Calculated band gaps of crystals of space group R3m that contain germanium

For 7 crystals of space group R3m that contain germanium, the band gaps were calculated with PBEsol using FLEUR, and the results are given below. The mean atomic mass is not a calculated result but follows directly from the chemical formula.

| crystal | mean atomic mass (u) | band gap (eV) |
|---|---|---|
| HfTiGe | 99.7 | 0.0 |
| SiGeSn2 | 84.5 | 0.0 |
| Si2GeSn | 61.9 | 0.0 |
| Si3Ge5 | 55.9 | 0.4 |
| MgGeN2 | 31.2 | 0.2 |
| GeSiC2 | 31.2 | 1.3 |
| Si2GeN4 | 26.4 | 2.5 |

For most crystals in the table, a higher mean atomic mass is accompanied by a smaller band gap. An exception to this tendency is Si3Ge5: its mean atomic mass is higher than that of MgGeN2 (55.9 u against 31.2 u), yet its band gap is larger (0.4 eV against 0.2 eV). With PBEsol, the calculated band gaps are usually smaller than the measured values.